Calculated volume per atom and density of crystals of space group P6_422

Calculations with PBE in VASP were carried out for 8 crystals of space group P6_422, and the resulting volume per atom and density are tabulated below. No calculation is needed for the mean atomic mass, which is determined by the formula of each crystal. It is known that PBE tends to give slightly larger volumes than measured. The densities are correspondingly slightly too low.

```
crystal  volume per atom (Å³)  density (g/cm³)  mean atomic mass (u)
Sn                       33.0              6.0                   119
Br                       30.6              4.3                    80
Al2W                     15.5              8.5                    79
As                       26.4              4.7                    75
VSi2                     12.8              4.6                    36
Si                       18.1              2.6                    28
Mg                       28.4              1.4                    24
LiP2                     16.9              2.3                    23
```

The highest density in the table is found for Al2W, at 8.5 g/cm³, and the lowest density for Mg, at 1.4 g/cm³. If the crystals are compared pairwise, the one with the higher density mostly also has the higher mean atomic mass. If As is compared with Br, the tendency is seen to be reversed. The density of As (4.7 g/cm³) is higher than that of Br (4.3 g/cm³), whereas its mean atomic mass (75 u) is lower than that of Br (80 u). It may be asked why Br is less dense than As despite its heavier atoms. The answer lies in the volume per atom, which is 30.6 Å³ for Br and 26.4 Å³ for As. Density being mass per volume, the larger volume decides the comparison.